Crystals that contain zinc: band gap and electronic permittivity

For 7 crystals that contain zinc we tabulate the band gap and electronic permittivity. These are computed results, obtained with r2SCAN+D3(BJ) using the unnamed plane-wave code. Before these calculations, the structures were relaxed using r2SCAN, which is not the method used for the values here. We include the mean atomic mass for comparison, but it is derived from the formula rather than from the calculations. Bear in mind that such calculations say nothing about whether each of these crystals can be made. Some are known only on paper.

| crystal | band gap (eV) | electronic relative permittivity | mean atomic mass (u) |
|---|---|---|---|
| Zn2CdSe2S (P3m1) | 1.681 | 6.125 | 72.2 |
| HfZnO3 (R-3) | 4.607 | 4.328 | 58.4 |
| Zn2BeSe2S (P3m1) | 2.534 | 5.832 | 55.0 |
| ZnS (R3m) | 2.762 | 5.391 | 48.7 |
| Mg2Zn3CdO6 (Cm) | 1.619 | 3.878 | 37.8 |
| ZnGeO3 (R-3) | 3.194 | 4.009 | 37.2 |
| ZnGeO3 (R3c) | 2.455 | 4.293 | 37.2 |

The band gap ranges from 1.619 eV for Mg2Zn3CdO6 up to 4.607 eV for HfZnO3. We find no clear pattern linking the band gap to the electronic permittivity in this set. The electronic permittivity hardly separates HfZnO3 (4.328) from ZnGeO3 (R3c) (4.293). The band gap, by contrast, does: 4.607 eV against 2.455 eV.